### Calculated longitudinal speed of sound and bulk modulus of crystals of space group I4mm

The table below lists the longitudinal speed of sound and bulk modulus of 11 crystals of space group I4mm. I calculated all values with PBE in the unnamed plane-wave code.

```
crystal     longitudinal speed of sound (km/s)  bulk modulus (GPa)
ZrHfCrN3                                   6.8               226.2
NbAlPb2O6                                  5.8               169.0
LaAl3Pd                                    5.2                85.0
LaAl3Pt                                    4.7                91.8
YTaGa6                                     4.4                83.5
BaCa3Cl4F4                                 4.2                41.2
ZrTiPb2O6                                  3.2                46.5
HfPdBi                                     3.1                85.1
HfPtBi                                     3.0                83.9
Ga4Bi3Sb                                   2.5                33.6
Ga4BiSb3                                   2.4                26.6
```

The longitudinal speed of sound ranges from 2.4 km/s for Ga4BiSb3 up to 6.8 km/s for ZrHfCrN3. I see a tendency for bulk modulus and longitudinal speed of sound to go up together, with some exceptions. Among the exceptions I count HfPdBi and YTaGa6. Here the crystal with the higher bulk modulus, HfPdBi (85.1 GPa against 83.5 GPa), has the lower longitudinal speed of sound (3.1 km/s against 4.4 km/s). I split the table into the 4 crystals that contain bismuth and the remaining ones. Their mean longitudinal speeds of sound are 2.8 km/s and 4.9 km/s. LaAl3Pd and HfPtBi have nearly the same bulk modulus (85.0 GPa and 83.9 GPa) but clearly different longitudinal speeds of sound (5.2 km/s and 3.0 km/s).